### Point defects in crystals that contain oxygen: computed distance to the site's neighbours and change in volume per atom

I calculated the distance to the site's neighbours and change in volume per atom of 9 point defects in crystals that contain oxygen with PBE+D3(BJ) in SIESTA 5.4.2. The results are in the table.

```
crystal,crystal structure,defect,mean distance to neighbours (Å),change in volume (%)
Ca3SiO,Imma,8.33% In,2.6307,0.55
ZnO,zinc blende,6.25% Cl,2.4312,3.95
LaAuO2,P6_3/mmc,25% Cd,2.3663,-3.42
Mg3Zn5O8,Imm2,"Bi-doped, cell of 32 atoms",2.2925,3.45
Na2O,antifluorite,"Li-doped, cell of 48 atoms",2.2684,-1.24
ZnCd3O4,P-43m,"In-doped, cell of 32 atoms",2.1165,2.27
Si3SnO8,Cmmm,"Sb-doped, cell of 24 atoms",2.0986,9.98
Cu2O,Pn-3m,"F-doped, cell of 24 atoms",1.9954,3.03
Zn3CdO4,R3m,"Al-doped, cell of 32 atoms",1.8350,-0.56
```

Ca3SiO with 8.33% In has the largest distance to the site's neighbours in the table (2.6307 Å). The smallest distance to the site's neighbours belongs to Al-doped Zn3CdO4 (1.8350 Å). I see no clear link between the change in volume per atom and the distance to the site's neighbours here.